**Tellurium interstitials: defect formation energy and maximum shift of a host atom**

The table below lists the defect formation energy and maximum shift of a host atom of 16 tellurium interstitials. I calculated all values with PBE+D3(BJ) in VASP 6.6.1.

```
crystal       crystal structure                                                                     defect  defect formation energy (eV)  max. shift of a host atom (Å)
ReMoTeS3                   P3m1                                          Te interstitial, cell of 25 atoms                          3.20                            3.1
TaWTeSe3                   P3m1                                          Te interstitial, cell of 25 atoms                          2.91                            3.0
MoTeSe                    P-6m2                                          Te interstitial, cell of 25 atoms                          3.80                            2.9
Mo2TeSe2S                  P3m1                                          Te interstitial, cell of 25 atoms                          3.62                            2.8
Mo2TeSe3                   P3m1                                          Te interstitial, cell of 25 atoms                          3.73                            2.8
Pt2TeSeS2                    Pm                                          Te interstitial, cell of 25 atoms                          2.15                            2.8
NiPtTe2                     R3m                                          Te interstitial, cell of 29 atoms                          0.91                            2.3
Hf4TeSe6S                    Pm                                          Te interstitial, cell of 25 atoms                          2.58                            2.0
BiSb3Te4Se2                 R3m                                          Te interstitial, cell of 31 atoms                          2.02                            1.6
Sb6Te8S                    C2/m                                          Te interstitial, cell of 31 atoms                          2.22                            1.4
Sb2Te3                     R-3m  Te interstitial, +3% biaxial strain in the (0001) plane, cell of 36 atoms                          2.03                            1.3
W2TeS3                     P3m1                                          Te interstitial, cell of 25 atoms                          4.94                            1.1
Bi2Sb2Te3Se3                R3m                                          Te interstitial, cell of 31 atoms                          2.18                            1.1
Pt3Te2Se4                 P-3m1                                          Te interstitial, cell of 37 atoms                          3.22                            0.8
TiSnTeS3                   P3m1                                          Te interstitial, cell of 25 atoms                          2.25                            0.4
WMoTe4                    P-6m2                                          Te interstitial, cell of 25 atoms                          4.76                            0.4
```

Sorting the table by defect formation energy does not bring the maximum shift of a host atom values into any recognizable order. With defect formation energy values of 3.20 eV and 3.22 eV, the Te interstitial in ReMoTeS3 and the Te interstitial in Pt3Te2Se4 are hard to tell apart by defect formation energy. Their maximum shift of a host atom separates them clearly, 3.1 Å against 0.8 Å.